## Data set of crystals that contain hydrogen: transverse speed of sound, effective electron mass, elastic constant C44 and Poisson's ratio

Each row of the table is one of 10 crystals that contain hydrogen, and the columns give its transverse speed of sound, effective electron mass, elastic constant C44 and Poisson's ratio. The numbers were calculated in Quantum ESPRESSO 7.5 with PBE.

\begin{tabular}{lrrrrr}
\hline
crystal & structure & transverse speed of sound (km/s) & electron mass (mₑ) & C44 (GPa) & Poisson's ratio \\
\hline
AgHF2 & R-3m & 1.11 & 0.577 & 4.03 & 0.435 \\
CsRbH2 & P4/mmm & 1.58 & 0.497 & 6.56 & 0.203 \\
RbH & rock salt & 1.81 & 0.485 & 7.94 & 0.200 \\
RbKH2 & P4/mmm & 2.13 & 0.524 & 8.89 & 0.199 \\
RbLiH2 & P4/mmm & 2.46 & 0.593 & 12.09 & 0.208 \\
Na2HCl & R-3m & 2.59 & 0.535 & 13.48 & 0.268 \\
KH & rock salt & 2.71 & 0.524 & 10.32 & 0.194 \\
NaH & rock salt & 3.71 & 0.475 & 22.40 & 0.175 \\
ScH2F & P4/mmm & 3.89 & 1.037 & 14.23 & 0.289 \\
LiH & rock salt & 7.20 & 0.291 & 48.50 & 0.078 \\
\hline
\end{tabular}

Across the table, a larger effective electron mass tends to go with a higher Poisson's ratio. Compare KH with RbH. Although KH has the larger effective electron mass (0.524 mₑ, against 0.485 mₑ), its Poisson's ratio of 0.194 is lower than the 0.200 of RbH. Moving one element down a group of the periodic table gives LiH 0.291 mₑ, NaH 0.475 mₑ, KH 0.524 mₑ, RbH 0.485 mₑ. Here the effective electron mass shows no steady trend.